The table lists band gap, density and maximum zone-centre phonon frequency without LO shift for 10 crystals that contain indium, calculated with PBEsol in the unnamed code. The mean atomic mass follows from the chemical formula and is therefore not an output of the calculations.

```
crystal      structure  band gap (eV)  density (g/cm³)  max. phonon at Γ, no LO shift (cm⁻¹)  mean atomic mass (u)
Al2GaInN4         Pmm2            1.7            5.179                                 701.8                  36.8
Sc2AlIn2N5        R-3m            1.4            6.208                                 661.2                  41.7
InAlN2          P4/mmm            1.3            6.580                                 626.6                  42.5
Ga4In3P7           R3m            0.8            4.461                                 376.4                  60.0
TaInN2            P3m1            0.3            7.547                                 741.9                  80.9
Ga2In2Bi3As       Pmm2            0.0            6.898                                 200.5                 133.9
InN               Pa-3            0.0            7.455                                 548.2                  64.4
AlGaIn4As6        P3m1            0.0            5.283                                 348.6                  83.8
In2Pd           P4/mmm            0.0            8.955                                 176.3                 112.0
In7As6P             R3            0.0            5.484                                 303.7                  91.7
```

Averaged over the 4 crystals that contain aluminium, the band gap is 1.1 eV. Averaged over the rest, it is 0.2 eV. Crystals with a larger band gap mostly have a lower mean atomic mass. The tendency does not hold for TaInN2 compared with InN. Although the band gap of TaInN2 is larger (0.3 eV against 0.0 eV), its mean atomic mass, 80.9 u, is higher than the 64.4 u of InN.

As is usual for PBEsol, the calculated band gaps are expected to be smaller than measured ones. Synthesizability is outside the scope of these calculations, and some of the crystals exist only on paper.